## Crystals that contain aluminium: effective electron mass and minimum direct gap

The following table gives calculated effective electron mass and minimum direct gap for 13 crystals that contain aluminium. The calculations used r2SCAN and were carried out with VASP 6.6.1. All calculations start from structures previously relaxed with PBE. Mean atomic masses are included for reference. They follow from the formula of each crystal.

```
crystal             electron mass (mₑ)  mean atomic mass (u)  minimum direct gap (eV)
AlIn5As4P2 (Pm)                   0.04                 80.23                    0.432
GaAl3As4 (P-43m)                  0.15                 56.29                    1.549
Al6GaAs7 (R3m)                    0.12                 54.00                    1.635
Sc4AlN5 (C2/m)                    0.30                 27.68                    1.726
Al3Ga4InN8 (Cm)                   0.21                 36.67                    2.159
AlGaCu2O4 (P-3m1)                 0.54                 35.97                    2.378
La2LuAlO6 (P4/mmm)                0.65                 57.58                    2.714
AlInO3 (R3m)                      0.28                 37.96                    2.872
LaAl2BiO6 (R32)                   0.34                 49.78                    3.136
LuScAl2O6 (I-42m)                 1.29                 36.99                    3.564
LaYAlGaO6 (R3)                    0.64                 42.05                    5.348
Lu2ScAlO6 (R3)                    0.83                 51.79                    5.365
AlPO4 (P3_121)                    0.51                 20.33                    6.361
```

Of the crystals listed, LuScAl2O6 has the largest effective electron mass (1.29 mₑ) and AlIn5As4P2 the smallest (0.04 mₑ). The minimum direct gap and the effective electron mass broadly increase together: where the minimum direct gap is larger, the effective electron mass is usually larger.

One case that departs from this is AlPO4, whose minimum direct gap of 6.361 eV exceeds the 2.714 eV of La2LuAlO6, while its effective electron mass of 0.51 mₑ is smaller than the 0.65 mₑ of La2LuAlO6. A second departure from the tendency appears in the comparison of AlInO3 with AlGaCu2O4. Here AlInO3 has the larger minimum direct gap (2.872 eV versus 2.378 eV), whereas its effective electron mass, 0.28 mₑ, is smaller than the 0.54 mₑ computed for AlGaCu2O4. Averaged over the 3 crystals that contain lutetium, the effective electron mass is 0.92 mₑ, while the remaining crystals average 0.31 mₑ.